Below are calculated values of minimum direct gap and mean nearest-neighbour distance for 9 crystals of three elements. The calculations used r2SCAN in VASP 6.6.1.

```
crystal    structure  minimum direct gap (eV)  mean nearest-neighbour distance (Å)
SnPbTe2         R-3m                      0.6                                 3.21
Ag4SO          P-43m                      1.1                                 2.11
La2CdS4       spinel                      1.5                                 2.70
TaNbO5          Cmmm                      1.7                                 1.91
ZrSi2O6         Immm                      2.7                                 1.74
Zr3Hf2O10       C2/m                      4.1                                 2.19
ZrGe2O6         C222                      4.8                                 1.77
TiSi3O8           P3                      4.9                                 1.63
Si3GeO8         Fmm2                      5.5                                 1.61
```

The largest mean nearest-neighbour distance here is 3.21 Å, for SnPbTe2. The smallest is 1.61 Å, for Si3GeO8. Crystals with a larger mean nearest-neighbour distance mostly have a smaller minimum direct gap. The tendency has exceptions. Compare Zr3Hf2O10 with TaNbO5. The mean nearest-neighbour distance of Zr3Hf2O10 is larger, at 2.19 Å versus 1.91 Å. Its minimum direct gap, at 4.1 eV versus 1.7 eV, is larger all the same. ZrSi2O6 and ZrGe2O6 match closely in mean nearest-neighbour distance (1.74 Å, 1.77 Å). Their minimum direct gap values of 2.7 eV and 4.8 eV do not.